# Calculated distance to the site's neighbours, density of states near the Fermi level and change in volume per atom of point defects in crystals that contain aluminium

This table presents the distance to the site's neighbours, density of states near the Fermi level and change in volume per atom of 17 point defects in crystals that contain aluminium. The values were computed with PBEsol using VASP.

```
crystal	crystal structure	defect	mean distance to neighbours (Å)	DOS within 0.4 eV of the Fermi level (states/eV per atom)	change in volume (%)
Al	I4/mmm	3.12% Ir	2.7640	0.396	-1.9
AlCu	P4/mmm	Fe-doped, +1.5% biaxial strain in the (001) plane, cell of 32 atoms	2.6841	0.274	-1.8
Al5Ni2	I4/mmm	20% Zn	2.5209	0.377	-1.4
Ta3Al5	P4/mmm	10% Si	2.8188	0.464	-0.8
SrAl4	I4/mmm	Na-doped, cell of 25 atoms	3.4587	0.287	-0.7
Al5Cu3Ag2	Cm	16.7% Pt	2.7240	0.212	-0.7
Al4RhRu3	Im-3m	Ni-doped, cell of 32 atoms	2.5627	0.649	-0.5
Al5Ag	C2/m	Zn-doped, cell of 36 atoms	2.8317	0.371	-0.4
Al4Co2NiIr	P4/mmm	Fe-doped, cell of 32 atoms	2.6340	0.414	-0.3
AlRe2	I4/mmm	Ti-doped, cell of 27 atoms	2.8248	0.442	0.6
AlBP2	C2/m	12.5% Ge	2.0386	0.088	0.8
Ti3Al11W2	P4mm	4.55% Sn	2.8357	0.442	1.4
TiAlNiRu	P4mm	25% Sc	2.7932	0.392	1.8
AlGaNi2	Heusler	Pb-doped, cell of 32 atoms	2.6044	0.460	3.0
ZrAlMoN3	I4mm	6.67% S	2.4102	0.383	3.3
Al3GaNi4	P4/mmm	16.7% In	2.5925	0.440	3.6
Al3GaAs2N2	R3m	S-doped, cell of 32 atoms	2.4400	0.146	5.5
```

Knowing the distance to the site's neighbours of a crystal in the table gives little indication of its density of states near the Fermi level. A similar distance to the site's neighbours does not imply a similar density of states near the Fermi level: Al5Ni2 with 20% Zn and Ni-doped Al4RhRu3 have distances to the site's neighbours of 2.5209 Å and 2.5627 Å but densities of states near the Fermi level of 0.377 states/eV per atom and 0.649 states/eV per atom.